Crystals that contain aluminium compared by band gap, volume per atom and density

For 15 crystals that contain aluminium we calculated the band gap, volume per atom and density with LAK, running VASP, and the results are summarised below.

```
crystal	band gap (eV)	volume per atom (Å³)	density (g/cm³)
Al2GaSb3 (P3m1)	0.86	30.8	4.40
Al3Ga2Sb4As (Cm)	0.94	29.3	4.44
AlAs (wurtzite)	2.39	23.6	3.59
Al2GaInSe6 (R3)	0.83	22.7	5.21
AlPt2Ir2As (P4mm)	0.00	16.2	14.95
Y3Al2InN6 (P31m)	1.77	15.3	4.70
AlBSbN (P3m1)	0.00	14.9	4.84
Ti4AlSnC2 (P-6m2)	0.00	14.7	5.08
AlPt (P2_13)	0.00	14.7	12.51
YAlN2 (P-6m2)	0.98	14.3	4.19
LiAl2Pd (Heusler)	0.00	14.2	4.88
Al2Ru (Fddd)	0.28	14.0	6.13
TiTa2AlC2 (P6_3/mmc)	0.00	13.2	9.66
AlIn2BN4 (Cm)	1.07	11.9	5.66
Li3Al2GaO6 (P31m)	2.11	10.3	3.24
```

In most cases a crystal with a larger band gap has a lower density. Compare AlIn2BN4 and AlBSbN: 1.07 eV against 0.00 eV for the band gap, but 5.66 g/cm³ against 4.84 g/cm³ for the density, so the density of AlIn2BN4 is higher despite its larger band gap.